The table lists the ionisation energy, electron affinity and band gap of 14 films that contain zinc, calculated with PBE in VASP. The geometries come from an earlier relaxation with PBEsol.

| crystal | crystal structure | film | ionisation energy (eV) | electron affinity (eV) | band gap (eV) |
|---|---|---|---|---|---|
| ZnS(110) | zinc blende | 3.8 Å | 6.030 | 3.166 | 2.864 |
| ZnSiS3(010) | Cc | 11.1 Å | 6.013 | 4.230 | 1.783 |
| MgZn4S5(100) | I-4 | 8.6 Å | 5.989 | 4.215 | 1.774 |
| Zn2Cd3Se2S3(11-20) | R3m | 4.1 Å | 5.867 | 3.650 | 2.217 |
| ScZnAlO4(11-20) | R3m | 4.9 Å | 5.830 | 3.370 | 2.460 |
| ZnCdO2(11-20) | P3m1 | 10.1 Å | 5.712 | 5.010 | 0.702 |
| ZnCd2SeS2(010) | Imm2 | 18.2 Å | 5.695 | 4.317 | 1.377 |
| ZnCdSe2(010) | Cm | 10.3 Å | 5.689 | 4.040 | 1.649 |
| ZnSiN2(11-20) | P3m1 | 4.6 Å | 5.536 | 4.394 | 1.142 |
| ZnSiP2(11-20) | R3m | 7.5 Å | 5.300 | 4.758 | 0.542 |
| ZnGeP2(110) | I-42d | 7.7 Å | 5.275 | 4.625 | 0.651 |
| SrZnNF(100) | P4/nmm | 7.3 Å | 4.552 | 3.507 | 1.045 |
| Mg5Zn2O7(001) | C2/m | 13.2 Å | 4.463 | 2.460 | 2.003 |
| BaZn2As2(101) | – | 12 Å, As at the surface | 4.393 | 3.993 | 0.400 |

The band gap and the electron affinity broadly move in opposite directions across the table. ZnSiS3(010) and SrZnNF(100) depart from this. ZnSiS3(010) has the larger band gap (1.783 eV against 1.045 eV), yet its electron affinity is larger (4.230 eV against 3.507 eV).

Likewise, the band gap of ZnSiN2(11-20) is larger than that of BaZn2As2(101) (1.142 eV against 0.400 eV), but its electron affinity, at 4.394 eV, is larger than that of BaZn2As2(101) (3.993 eV). Of all entries, ZnCdO2(11-20) has the largest electron affinity, at 5.010 eV. Mg5Zn2O7(001) has the smallest, at 2.460 eV. Dividing the table by whether the crystals contain silicon gives 3 crystals with a mean electron affinity of 4.461 eV and a remainder with a mean of 3.850 eV.